**Table of lattice parameter a and density for crystals with the diamond structure**

Calculations with PBEsol in the unnamed plane-wave code gave the lattice parameter a and density of 9 crystals with the diamond structure, which are listed in the table.

| crystal | a (Å) | density (g/cm³) |
|---|---|---|
| Be | 4.87 | 1.03 |
| Cu | 5.23 | 5.90 |
| Ge | 5.68 | 5.28 |
| Ag | 6.04 | 6.51 |
| Hf | 6.38 | 9.15 |
| Y | 6.82 | 3.72 |
| Te | 7.06 | 4.82 |
| Bi | 7.17 | 7.55 |
| Ba | 7.40 | 4.49 |

The lattice parameter a and the density showed no clear relation in this table. The density was highest for Hf and lowest for Be, with values of 9.15 g/cm³ and 1.03 g/cm³.